**Magnetocrystalline anisotropy energies across crystals that contain chromium**

The table below collects the magnetocrystalline anisotropy energies for 6 crystals that contain chromium, computed with PBEsol in GPAW. One column doesn't come from the calculations at all. The mean atomic mass follows directly from each formula.

| crystal | magnetic anisotropy, positive for an easy axis (meV/atom) | mean atomic mass (u) |
|---|---|---|
| CrB2 (P6/mmm) | 0.02 | 25 |
| CrNi5 (Cmmm) | 0.01 | 58 |
| CrNiGe (P6_3/mmc) | 0.01 | 61 |
| CrCo2Ge (Heusler) | 0.00 | 61 |
| CrRh3 (Cu3Au type) | 0.00 | 90 |
| CrCoGe (P6_3/mmc) | -0.01 | 61 |

Broadly, crystals with a higher mean atomic mass have a lower magnetocrystalline anisotropy energy, though not every pair follows this. Take CrRh3 and CrCoGe, though. The mean atomic mass of CrRh3 is higher, 90 u to 61 u, but its magnetocrystalline anisotropy energy, at 0.00 meV/atom, is higher than the -0.01 meV/atom of CrCoGe. The 3 crystals that contain germanium have a mean magnetocrystalline anisotropy energy of 0.00 meV/atom, and the rest a mean of 0.01 meV/atom. If we look down the magnetocrystalline anisotropy energy column, CrB2 has the highest magnetocrystalline anisotropy energy, 0.02 meV/atom, while CrCoGe has the lowest magnetocrystalline anisotropy energy, -0.01 meV/atom.